Crystals of space group I-43d and their mean nearest-neighbour distance and density

For this table we took 11 crystals of space group I-43d and ran MACE-MPA-0 calculations in MACE 0.3.16 to get their mean nearest-neighbour distance and density. The mean atomic mass was simply worked out from each formula and was not part of the calculated results.

```
crystal    mean atomic mass (u)  mean nearest-neighbour distance (Å)  density (g/cm³)
Ba4Bi3                      168                                3.601             6.07
Ba4Sb3                      131                                3.528             4.99
La4Pb3                      168                                3.308             8.07
La4Sn3                      130                                3.269             6.45
La4Rh3                      123                                2.862             7.86
La3Pt3As4                   130                                2.781             9.42
Sn3N4                        59                                2.074             6.31
Ge3N4                        39                                1.872             5.51
Si3Bi4O12                    59                                1.766             6.51
Si3N4                        20                                1.755             3.41
In4Si3O12                    39                                1.754             4.95
```

Looking down the mean nearest-neighbour distance column, Ba4Bi3 came out on top with 3.601 Å, while In4Si3O12 was at the other end with 1.754 Å. Crystals whose mean nearest-neighbour distance was larger usually had a mean atomic mass that was higher as well, with some exceptions. An exception we marked was Ba4Sb3. Its mean nearest-neighbour distance of 3.528 Å was larger than the 3.308 Å of La4Pb3, but its mean atomic mass of 131 u came out lower than the 168 u of La4Pb3.